Log entry, crystals that contain gallium: minimum direct gaps

Below are calculated minimum direct gaps for 7 crystals that contain gallium. The method throughout is mBEEF, and the code is VASP. We did not relax the structures again here. They come from an earlier relaxation with r2SCAN. Keep in mind that the mean atomic mass is fixed by the formula and is not an output of the calculations.

```
crystal        structure  mean atomic mass (u)  minimum direct gap (eV)
Ga6Sb5P             Pmm2                  88.2                     0.19
GaInCdO4             R3m                  51.6                     1.32
InGaZnO4             R3m                  44.8                     1.88
AlGaCu2Se2S2          C2                  55.7                     1.43
Ga2TeSe2              P1                  85.0                     1.65
AlGaCu2Te2Se2         C2                  79.6                     0.89
MgGaInO4             R3m                  39.0                     2.96
```

No crystal in the table has a minimum direct gap above that of MgGaInO4 (2.96 eV) or below that of Ga6Sb5P (0.19 eV). There is a rough trend in the table: a larger minimum direct gap mostly comes with a lower mean atomic mass. An exception to watch for is Ga2TeSe2. Its minimum direct gap of 1.65 eV is above the 1.32 eV of GaInCdO4, and still its mean atomic mass (85.0 u) is higher than that of GaInCdO4 (51.6 u). For the 3 entries that contain indium, the mean minimum direct gap comes to 2.05 eV. For all other entries it is 1.04 eV. A calculation like this cannot show whether each crystal can be made, and a few of them are known only on paper.